### Table of lattice parameter a and formation energy for crystals of space group P-42m that contain sulfur

For 8 crystals of space group P-42m that contain sulfur, the lattice parameter a and formation energy were calculated with PBE in VASP 6.6.1 and are given in the table. The mean atomic mass follows from the chemical formula alone. A calculated result does not prove that a crystal can be made. Some of the crystals in this set exist only on paper.

```
crystal       a (Å)  mean atomic mass (u)  formation energy (eV/atom)
Li6WGeS8      6.063                  34.7                     -0.9051
Zn2CdHgS4     5.662                  71.5                     -0.5731
Zr3HfS8       6.278                  59.1                     -1.3357
MgZn2CdSe2S2  5.747                  61.2                     -0.8479
Li6WSnS8      6.100                  37.5                     -0.8762
MgCd3Se2S2    6.011                  72.9                     -0.7981
Al2HgS4       5.247                  54.7                     -0.8023
Sc2HgS4       5.762                  59.8                     -1.1841
```

The highest formation energy in the table belongs to Zn2CdHgS4, at -0.5731 eV/atom, and the lowest to Zr3HfS8, at -1.3357 eV/atom. As a tendency, the lattice parameter a and the formation energy move in opposite directions. Compared with Sc2HgS4, Li6WSnS8 goes against the tendency. Its lattice parameter a is larger (6.100 Å against 5.762 Å), but its formation energy is higher (-0.8762 eV/atom against -1.1841 eV/atom). Although MgZn2CdSe2S2 and Sc2HgS4 are close in lattice parameter a (5.747 Å against 5.762 Å), their formation energies are -0.8479 eV/atom and -1.1841 eV/atom.